The table below holds 7 crystals that contain phosphorus. Its columns give the mean nearest-neighbour distance, maximum zone-centre phonon frequency without LO shift and minimum optical phonon frequency. The values come from calculations with PET-OMat-S in UPET 0.3.1.

| crystal | structure | mean nearest-neighbour distance (Å) | max. phonon at Γ, no LO shift (cm⁻¹) | min. optical phonon at Γ (cm⁻¹) |
|---|---|---|---|---|
| CoP2 | Pa-3 | 2.225 | 414 | 64 |
| In2PN | P3m1 | 2.299 | 458 | 56 |
| AlP | Pa-3 | 2.335 | 428 | 131 |
| PdPtP | P-62m | 2.383 | 359 | −65 |
| Na3VP2Cl2 | Fmm2 | 2.439 | 494 | 40 |
| SrVP2 | I4/mmm | 2.646 | 390 | −364 |
| CsHf2P2 | I4/mmm | 2.872 | 317 | 12 |

Look at the minimum optical phonon frequency and the mean nearest-neighbour distance side by side. Where the minimum optical phonon frequency is higher, the mean nearest-neighbour distance is mostly smaller. An exception appears with AlP and CoP2. Of the two, AlP has the higher minimum optical phonon frequency: 131 cm⁻¹ versus 64 cm⁻¹. Its mean nearest-neighbour distance, however, is larger: 2.335 Å versus 2.225 Å.

Read the negative entries in this table as imaginary phonon frequencies. Such frequencies indicate that the crystal is not stable in the given structure.